## Crystals that contain tin: formation energy and volume per atom

The formation energy and volume per atom shown here were calculated for 12 crystals that contain tin with VASP at the PBEsol level.

| crystal | structure | formation energy (eV/atom) | volume per atom (Å³) |
|---|---|---|---|
| KInSn2O6 | P4/mmm | -1.4595 | 13.1 |
| CuSnO3 | Pca2_1 | -1.1896 | 10.8 |
| SnPb4S5 | R-3m | -0.5310 | 25.3 |
| SnPb4TeS4 | Cm | -0.4790 | 26.8 |
| BeSnPbSe3 | P3m1 | -0.3539 | 24.8 |
| TlCuSn2P4 | I-4 | -0.0120 | 23.5 |
| Ge3Sn | P-6m2 | 0.0488 | 25.6 |
| SiGe8Sn3 | P31m | 0.0767 | 25.3 |
| Si2GeSn | P3m1 | 0.1127 | 24.0 |
| Si2Ge3SnP8 | Pm | 0.1333 | 21.5 |
| SiSn | wurtzite | 0.1501 | 26.9 |
| Si5Sn3C6 | R3m | 0.7519 | 14.5 |

The formation energy ranges from -1.4595 eV/atom for KInSn2O6 to 0.7519 eV/atom for Si5Sn3C6. Across these crystals, the volume per atom varies without a clear dependence on the formation energy. Crystals that contain silicon, 5 in number, average 0.2449 eV/atom in formation energy, compared with -0.5680 eV/atom for the rest.